The table below lists the formation energy and minimum direct gap of 7 crystals that contain tin, calculated with PBE in GPAW 26.7.0. The mean atomic mass follows from the formula alone and was not calculated.

| crystal | mean atomic mass (u) | formation energy (eV/atom) | minimum direct gap (eV) |
|---|---|---|---|
| SrSnS3 (R3m) | 60.5 | −0.756 | 0.522 |
| SrZrSnPbO6 (Pm) | 60.1 | −2.327 | 2.756 |
| HfSn3O8 (P2/m) | 55.2 | −2.091 | 1.454 |
| ZnSnO2 (R3m) | 54.0 | −1.093 | 0.781 |
| ZrHfSnO6 (P3m1) | 53.8 | −2.713 | 3.074 |
| Sn3PO4F3 (R3) | 46.2 | −2.004 | 3.991 |
| MgSnN2 (P-4m2) | 42.8 | −0.312 | 0.763 |

ZrHfSnO6 shows the lowest formation energy (−2.713 eV/atom), and MgSnN2 the highest (−0.312 eV/atom). On the whole, the minimum direct gap runs against the formation energy: where the formation energy is higher, the minimum direct gap is usually smaller. Compare Sn3PO4F3 with SrZrSnPbO6. The formation energy is −2.004 eV/atom for Sn3PO4F3 and −2.327 eV/atom for SrZrSnPbO6, so it is higher for Sn3PO4F3, yet the minimum direct gap of Sn3PO4F3, 3.991 eV, is larger than the 2.756 eV of SrZrSnPbO6.